# Density of states near the Fermi level, volume per atom and formation energy for a set of crystals that contain niobium

We report the density of states near the Fermi level, volume per atom and formation energy of 9 crystals that contain niobium, calculated at the BEEF-vdW level with VASP. Mean atomic masses follow directly from the chemical formulae and were not computed.

| crystal | structure | DOS within 0.2 eV of the Fermi level (states/eV per atom) | volume per atom (Å³) | mean atomic mass (u) | formation energy (eV/atom) |
|---|---|---|---|---|---|
| Nb3Co2Cu | P4/mmm | 1.059 | 14.561 | 76.7 | 0.007 |
| NbPt2Mo5 | P-4m2 | 1.178 | 16.095 | 120.4 | −0.136 |
| Nb2PtW | Amm2 | 1.054 | 16.997 | 141.2 | −0.166 |
| Nb2Ru | I4/mmm | 0.974 | 16.784 | 95.6 | −0.200 |
| TiNbAlW | P4mm | 0.583 | 16.614 | 87.9 | −0.222 |
| NbAl5Co4 | P4/mmm | 0.551 | 12.650 | 46.4 | −0.547 |
| NbAl5Rh4 | P4/mmm | 0.331 | 14.256 | 63.9 | −0.929 |
| BaNaNb2O6 | P4/mmm | 0.195 | 13.401 | 44.2 | −2.754 |
| Ba2NbO4 | I4/mmm | 0.446 | 16.538 | 61.7 | −2.860 |

- Across the set, volume per atom spans 12.650 Å³ (NbAl5Co4) to 16.997 Å³ (Nb2PtW).
- Crystals with a higher mean atomic mass tend to have a larger volume per atom as well.
- For Nb3Co2Cu and Ba2NbO4, the trend is reversed: 76.7 u against 61.7 u in mean atomic mass, but 14.561 Å³ against 16.538 Å³ in volume per atom, so the volume per atom of Nb3Co2Cu is smaller.
- An additional deviation involves NbPt2Mo5 and TiNbAlW. Despite a higher mean atomic mass of 120.4 u against 87.9 u for TiNbAlW, NbPt2Mo5 has a volume per atom of 16.095 Å³, which is smaller than the value of 16.614 Å³ for TiNbAlW.